**Films that contain sulfur: minimum direct gap and ionisation energy**

The table lists the minimum direct gap and ionisation energy of 10 films that contain sulfur. All values were calculated with PW91 in PySCF 2.15.1. The crystal structures were relaxed with PBEsol before these calculations.

| crystal | crystal structure | film | minimum direct gap (eV) | ionisation energy (eV) |
|---|---|---|---|---|
| AlAgS2(110) | I-42d | 9.9 Å | 2.154 | 6.15 |
| CdS(110) | zinc blende | 8.2 Å | 1.767 | 6.04 |
| Hg2SeS(11-20) | P3m1 | 4.3 Å | 1.667 | 5.47 |
| Cd2SeS(110) | – | 9 Å, S at the surface | 1.463 | 5.82 |
| PbS(001) | rock salt | 11.8 Å | 1.233 | 4.39 |
| CdHgTeS(11-20) | R3m | 8.7 Å | 1.045 | 5.32 |
| SnS(110) | rock salt | 8.1 Å | 0.955 | 4.63 |
| HgS(110) | zinc blende | 8.3 Å | 0.836 | 5.46 |
| Ba3Pb2S5(110) | – | 11 Å, Pb at the surface | 0.619 | 5.23 |
| In2TeS(100) | Pmn2_1 | 6.3 Å | 0.245 | 4.89 |

The ionisation energy is highest for AlAgS2(110), at 6.15 eV. It is lowest for PbS(001), at 4.39 eV. There is a trend in the table. Crystals with a higher ionisation energy tend to have a larger minimum direct gap. HgS(110) and PbS(001) go against this trend. The ionisation energy of HgS(110) is higher (5.46 eV against 4.39 eV). But its minimum direct gap is smaller (0.836 eV against 1.233 eV). One more exception is Ba3Pb2S5(110) compared with SnS(110). Its ionisation energy is higher, 5.23 eV against 4.63 eV. Its minimum direct gap is smaller, 0.619 eV against 0.955 eV. Of the crystals in the table, 3 contain cadmium. On average, their ionisation energy is 5.73 eV. For the remaining ones it is 5.17 eV. For ionisation energy, Hg2SeS(11-20) and HgS(110) are almost equal (5.47 eV and 5.46 eV). For minimum direct gap, they are clearly apart (1.667 eV and 0.836 eV).